The table lists maximum atomic spin moments for 13 crystals that contain titanium, calculated with r2SCAN in VASP. The crystal structures were relaxed beforehand with PBEsol. The mean atomic mass is derived from the formula rather than computed.

| crystal | structure | mean atomic mass (u) | max. spin moment of an atom (μB) |
|---|---|---|---|
| TiV3O6 | R3 | 29.67 | 1.9 |
| Ti3Ga | Fm-3m | 53.33 | 1.4 |
| Ti2NbCo8W | Pmm2 | 70.33 | 1.5 |
| HfTi2VO8 | P2/m | 37.76 | 1.0 |
| TiCo8W3 | P3m1 | 89.24 | 1.6 |
| TiCrCuSe4 | Ima2 | 68.47 | 3.0 |
| Ti3Mn4Mo | Fmmm | 57.41 | 0.8 |
| Ti2MnPbO6 | P4/mmm | 45.39 | 4.6 |
| TiF2 | fluorite | 28.62 | 1.8 |
| TiCr3O6 | R3 | 29.98 | 2.8 |
| EuTiO3 | I4/mcm | 49.56 | 6.4 |
| ZrTi2NbO8 | I-4m2 | 33.99 | 0.7 |
| TiGa3O6 | R3 | 35.30 | 0.9 |

No clear link between the maximum atomic spin moment and the mean atomic mass appears here.